All values of maximum gap near the Fermi level and maximum atomic spin moment in this table come from r2SCAN calculations performed with the unnamed code on 7 point defects in crystals that contain sulfur. All crystal structures were relaxed beforehand with r2SCAN+rVV10.

```
crystal	crystal structure	defect	max. gap near the Fermi level (eV)	max. spin moment of an atom (μB)
SnS2	CdI2 type	Mn-doped, cell of 27 atoms	1.159	3.2
HfS2	CdI2 type	Mn-doped, cell of 27 atoms	0.738	3.2
SiS2	Ibam	Fe-doped, cell of 48 atoms	1.246	3.2
Sb2S3	Pnma	V-doped, cell of 40 atoms	0.561	1.9
ZrS2	CdI2 type	Mo-doped, cell of 27 atoms	0.557	1.5
PdGeS3	C2/m	Bi-doped, cell of 30 atoms	0.471	0.3
Ge3SnSe3S	Pm	Ga-doped, cell of 32 atoms	0.381	0.2
```

There is a general tendency for the maximum atomic spin moment to be larger where the maximum gap near the Fermi level is larger.